Below are calculated values of transverse speed of sound, elastic constant C11 and bulk modulus for 12 crystals of three elements. All calculations used PET-OMat-S in UPET 0.3.1.

| crystal | transverse speed of sound (km/s) | C11 (GPa) | bulk modulus (GPa) |
|---|---|---|---|
| LiMgSb (half-Heusler) | 2.21 | 54.64 | 41.2 |
| Al5NiPt (R3m) | 2.30 | 140.54 | 107.7 |
| InBP2 (P-4m2) | 3.31 | 152.81 | 92.8 |
| TiNi2Cu (R3m) | 2.28 | 220.02 | 149.9 |
| BaRuO3 (cubic perovskite) | 3.14 | 232.17 | 150.8 |
| MnCoPt6 (P4mm) | 2.05 | 268.73 | 202.1 |
| Co3Cu2Pt2 (I4/mmm) | 2.50 | 323.52 | 186.9 |
| Hf4AlN3 (P6_3/mmc) | 3.16 | 344.50 | 188.7 |
| Co2Ni2Ru (R-3m) | 3.32 | 371.86 | 192.2 |
| Si4SnC5 (R3m) | 6.07 | 387.73 | 179.4 |
| HfVN2 (P-6) | 3.59 | 397.29 | 246.6 |
| SiC5N8 (R-3m) | 6.70 | 692.86 | 249.8 |

Sorting by bulk modulus shows a tendency: a higher bulk modulus is usually paired with a higher elastic constant C11. MnCoPt6 departs from the tendency relative to Si4SnC5: a higher bulk modulus (202.1 GPa against 179.4 GPa) with a lower elastic constant C11 (268.73 GPa against 387.73 GPa). Of all entries, SiC5N8 has the highest elastic constant C11 (692.86 GPa). The lowest belongs to LiMgSb (54.64 GPa). Mean elastic constant C11: 478.22 GPa for the 3 crystals that contain nitrogen, 239.11 GPa for the rest. The bulk modulus of HfVN2, 246.6 GPa, is close to that of SiC5N8, 249.8 GPa. Their elastic constants C11 differ clearly: 397.29 GPa against 692.86 GPa.